## The density of states near the Fermi level, maximum shift of a host atom and defect formation energy of selected point defects in crystals that contain molybdenum, as calculated

The table below collects the density of states near the Fermi level, maximum shift of a host atom and defect formation energy for 17 point defects in crystals that contain molybdenum. Every value comes from an r2SCAN calculation carried out in the unnamed plane-wave code.

```
crystal,crystal structure,defect,DOS within 0.4 eV of the Fermi level (states/eV per atom),max. shift of a host atom (Å),defect formation energy (eV)
TiNb2Mo4,Fmm2,"Nb-on-Ti antisite, cell of 28 atoms",0.8,0.032,-0.1
WMoB,P3m1,"B interstitial, cell of 28 atoms",0.4,0.078,0.1
CuAg2Mo2,I4mm,"Ag-on-Cu antisite, cell of 25 atoms",0.7,0.068,0.6
RuMo,WC type,"Mo-on-Ru antisite, +1.2% biaxial strain in the (0001) plane, cell of 36 atoms",0.9,0.026,1.0
NbMoN2,P3m1,"Mo-on-Nb antisite (site 2 of 2), cell of 32 atoms",0.3,0.097,1.1
WMo3N4,P-3m1,"N vacancy (next to 3 Mo and 3 W), cell of 31 atoms",0.4,0.066,1.3
Ta2WMoC4,Amm2,"C vacancy (next to 2 Mo, 3 Ta and 1 W), cell of 23 atoms",0.5,0.049,1.4
Ti3MoSi2C6,C2,"C vacancy (site 1 of 3), cell of 35 atoms",0.4,0.149,1.5
Al2Mo,P4/mmm,"Mo vacancy, cell of 35 atoms",0.4,0.073,2.0
HfMoCN,P3m1,"Hf vacancy, cell of 35 atoms",0.3,0.098,2.5
WMoSi4,Cmmm,"Si vacancy (next to 3 Mo, 5 Si and 2 W), cell of 47 atoms",0.2,0.123,2.8
W2MoSi6,C2/m,"Si vacancy (next to 5 Si and 5 W), cell of 26 atoms",0.3,0.107,2.9
Al5Mo,R-3c,"Mo vacancy, cell of 35 atoms",0.3,0.066,3.3
Sr4AlMoO8,Cmmm,"O vacancy (next to 1 Mo), cell of 27 atoms",0.2,0.091,5.8
MoC,WC type,"Mo vacancy, cell of 35 atoms",0.3,0.132,6.0
MoSiC2,P3m1,"Si vacancy (site 2 of 2), cell of 31 atoms",0.4,0.306,6.4
MoO3,ReO3 type,"Mo interstitial, cell of 33 atoms",0.4,0.155,8.5
```

Across the table, crystals with a higher defect formation energy tend to have a larger maximum shift of a host atom as well, although the trend is not strict. One departure from this trend is the O vacancy in Sr4AlMoO8: its defect formation energy of 5.8 eV is higher than that of the C vacancy in Ti3MoSi2C6 (1.5 eV), yet its maximum shift of a host atom, 0.091 Å, is smaller than the 0.149 Å of the C vacancy in Ti3MoSi2C6. Among the crystals listed, the highest defect formation energy belongs to the Mo interstitial in MoO3 (8.5 eV) and the lowest defect formation energy to the Nb-on-Ti antisite in TiNb2Mo4 (-0.1 eV).